Density of states near the Fermi level, Fermi velocity and mean nearest-neighbour distance for a set of crystals of space group P4/mmm

This table holds 11 crystals of space group P4/mmm. Each row gives the density of states near the Fermi level, Fermi velocity and mean nearest-neighbour distance, calculated with AM05 in SIESTA.

```
crystal  DOS within 0.2 eV of the Fermi level (states/eV per atom)  mean Fermi velocity (×10⁵ m/s)  mean nearest-neighbour distance (Å)
HgPd                                                         0.289                           9.534                                2.818
CdPd                                                         0.250                          10.879                                2.799
TiNb2Al                                                      1.030                           2.678                                2.795
HfW                                                          0.990                           4.850                                2.784
InCu2Au                                                      0.263                          11.587                                2.723
LiInSe                                                       0.355                           6.920                                2.676
TiW                                                          1.253                           3.674                                2.648
NiCu2Ag                                                      0.507                           4.794                                2.573
NiRu                                                         1.349                           3.808                                2.559
AlGaCo2                                                      0.512                           2.635                                2.457
HfTaC2                                                       0.263                           8.088                                2.253
```

As a rule, a higher density of states near the Fermi level comes with a lower Fermi velocity. The rule is a tendency, not a law. AlGaCo2 has a density of states near the Fermi level of 0.512 states/eV per atom and a Fermi velocity of 2.635 ×10⁵ m/s. NiRu has a higher density of states near the Fermi level, 1.349 states/eV per atom. Its Fermi velocity, 3.808 ×10⁵ m/s, is nonetheless higher. This pair goes against the trend.